Calculated Debye temperature, shear modulus and density for crystals of space group Pm

Using SevenNet 0.13.0 at the SevenNet-l3i5 level, we have calculated the Debye temperature, shear modulus and density of 20 crystals of space group Pm, and the table below sets them side by side.

```
crystal,elastic Debye temperature (K),shear modulus (GPa),density (g/cm³)
ZnCd3Te2SeS,179,15,5.28
Al5GaSb5As,224,18,4.22
Ga4In2Sb5P,199,18,5.28
SrPbS2O6,277,21,4.96
Pd3PtGe4,204,24,9.95
Sr2CaMgC4O12,397,25,3.28
Al5GaSbAs5,311,29,3.91
CoPt3Ge4,207,29,12.19
NiPt3Si3Ge,238,34,11.10
Na2TaNbO6,363,34,5.37
Co2Ni2SiGe3,329,41,7.66
NiPt4W2Si5,249,41,12.50
NiPd3Ir2Si3,280,45,11.28
Co2NiPd3Si3,357,52,8.32
Fe2TeS3,398,53,5.99
AlIn3N4,430,61,6.08
Al2RhRu,423,72,7.94
FeRuSiP,496,85,7.17
Ga3AlN4,634,99,5.30
TiTaNbC3,664,180,9.02
```

The shear modulus ranges from 15 GPa for ZnCd3Te2SeS up to 180 GPa for TiTaNbC3. On the whole, crystals with a higher Debye temperature also tend to have a higher shear modulus, although the trend is not without exceptions. The tendency does not hold for Sr2CaMgC4O12 and NiPt4W2Si5. With a higher Debye temperature (397 K against 249 K), Sr2CaMgC4O12 still has a lower shear modulus (25 GPa against 41 GPa).

Calculations of this kind do not tell us whether all of these crystals can actually be made, and some of them exist only on paper.